### Table of net spin moments per atom for crystals of four elements

This table holds the net spin moments per atom that I calculated for 14 crystals of four elements. The calculations were done with PBEsol in GPAW 26.7.0. For the structures, I used those obtained earlier by relaxation with PBE. The mean atomic mass is not a result of the calculations. It follows directly from the formula.

```
crystal       structure  mean atomic mass (u)  net moment per atom (μB)
Co3Ag3Au2Sn4       P2/m                114.10                     0.199
SrZrFe2O6           R32                 38.65                     0.000
InCoAu2Sn          P3m1                137.28                     0.307
TiSiSnC            P3m1                 51.67                     0.000
LiMnAsO4            I-4                 28.69                     0.714
ZrTi2NbO8          C222                 33.99                     0.030
Na2CuC2O6        P2_1/c                 20.87                     0.091
ZrFe2PbO6            R3                 50.61                     0.000
NaZr2CoCl11        C2/m                 43.62                     0.200
Ba2NbRuO6         Fm-3m                 56.46                     0.091
Hf2MnZnO6            R3                 57.33                     0.500
BaFeAgAs2         I-4m2                 90.18                     0.000
FeCoNiPd           P31m                 69.97                     1.379
Ba2NbRuO6        P4/mmm                 56.46                     0.108
```

In this table, knowing the net spin moment per atom of a crystal tells me little about its mean atomic mass. The mean net spin moment per atom is 0.521 μB for the 4 crystals that contain cobalt and 0.153 μB for those that do not. Co3Ag3Au2Sn4 and NaZr2CoCl11 have nearly the same net spin moment per atom (0.199 μB and 0.200 μB), but clearly different mean atomic masses: 114.10 u and 43.62 u.